Crystals of space group I4/mmm that contain oxygen: minimum optical phonon frequency, maximum zone-centre phonon frequency without LO shift and density

The following table contains the minimum optical phonon frequency, maximum zone-centre phonon frequency without LO shift and density of 8 crystals of space group I4/mmm that contain oxygen. All values are calculated, using SevenNet-l3i5 in SevenNet.

| crystal | min. optical phonon at Γ (cm⁻¹) | max. phonon at Γ, no LO shift (cm⁻¹) | density (g/cm³) |
|---|---|---|---|
| Li2MgNb2O7 | −251 | 751.2 | 3.858 |
| WMoO6 | −229 | 972.6 | 5.442 |
| MgSc2O4 | −212 | 870.8 | 3.755 |
| In2Pb3O6 | −138 | 549.3 | 8.588 |
| Eu3In2O5F2 | −109 | 649.9 | 6.986 |
| RuPb2O4 | −68 | 557.0 | 9.509 |
| CsO2 | 103 | 1108.9 | 3.733 |
| Zr2TiN2O | 109 | 565.2 | 6.612 |

On the whole, the density is lower where the maximum zone-centre phonon frequency without LO shift is higher, though the tendency is not strict. WMoO6 and Li2MgNb2O7 run against this tendency. WMoO6 has the higher maximum zone-centre phonon frequency without LO shift of the two (972.6 cm⁻¹ against 751.2 cm⁻¹), yet its density is higher (5.442 g/cm³ against 3.858 g/cm³). In the table of phonon frequencies, a negative entry stands for an imaginary frequency, and any such entry means the structure is not stable as given. Calculations of this kind do not establish whether all of these crystals can be made, and some of them exist only on paper.